# Calculated band gaps for crystals of two elements

Below are 15 crystals of two elements. We calculated their band gaps with HSEsol, using VASP. The crystal structures were relaxed beforehand with another method, r2SCAN. No calculation is needed for the mean atomic mass. The formula gives it.

```
crystal             band gap (eV)  mean atomic mass (u)
Cd3As2 (Pn-3m)               0.00                  97.4
AlP (zinc blende)            2.21                  29.0
Rb3Bi (Fm-3m)                0.49                 116.3
CsSb (P6_3/mmc)              0.00                 127.3
CuO (P4_2/mmc)               0.00                  39.8
NaSb (P2_1/c)                0.89                  72.4
BaSe (rock salt)             2.70                 108.2
SiGe3 (Cmcm)                 0.91                  61.5
AlSb (zinc blende)           1.70                  74.4
BaS (rock salt)              2.97                  84.7
Bi2Te3 (R-3m)                0.00                 160.2
RuO2 (rutile)                0.00                  44.4
ZnTe (zinc blende)           2.10                  96.5
Ag2Te (Cmcm)                 0.85                 114.4
SiGe (P-6m2)                 0.85                  50.4
```

We find no clear link between band gap and mean atomic mass in this data.